**Volume per atom and density of crystals that contain oxygen: calculated values**

This table holds calculated volume per atom and density for 13 crystals that contain oxygen. The calculations used PET-MAD-S 1.6 and were run in UPET 0.3.1. Mean atomic masses are taken from the formulas and are not calculated results.

\begin{tabular}{lrrr}
\hline
crystal & volume per atom (Å³) & density (g/cm³) & mean atomic mass (u) \\
\hline
LuTaO4 (P2/c) & 11.8 & 9.84 & 70 \\
LiLaBi2O7 (I-4m2) & 15.0 & 6.79 & 61 \\
BaSrW2O8 (I-4) & 15.7 & 6.35 & 60 \\
InCuW2O8 (C2/c) & 11.6 & 8.01 & 56 \\
CrPbO4 (P2\_1/c) & 14.6 & 6.11 & 54 \\
Cu2SnO3 (Imm2) & 12.8 & 6.35 & 49 \\
ScAgO2 (P6\_3/mmc) & 13.8 & 5.57 & 46 \\
In2Ge2O7 (Fd-3m) & 10.5 & 7.01 & 44 \\
GeSnO4 (P2/c) & 10.4 & 6.77 & 43 \\
WPO5 (Pnma) & 14.1 & 4.96 & 42 \\
Sc2TaNbO8 (I-4) & 10.9 & 6.24 & 41 \\
Nb2MoO8 (Cmm2) & 14.0 & 4.41 & 37 \\
ZnSO4 (I-4) & 14.8 & 3.01 & 27 \\
\hline
\end{tabular}

Of the crystals in the table, LuTaO4 has the highest density, at 9.84 g/cm³, and ZnSO4 has the lowest density, at 3.01 g/cm³. Where the density is higher, the mean atomic mass is mostly higher too. GeSnO4 does not follow this: its density is higher than that of CrPbO4 (6.77 g/cm³ against 6.11 g/cm³), yet its mean atomic mass is lower (43 u against 54 u). The volume per atom of CrPbO4 is 14.6 Å³, while that of GeSnO4 is 10.4 Å³. This difference is why CrPbO4 is less dense despite its heavier atoms. Although LiLaBi2O7 and GeSnO4 match closely in density (6.79 g/cm³ against 6.77 g/cm³), their mean atomic mass is clearly different (61 u against 43 u).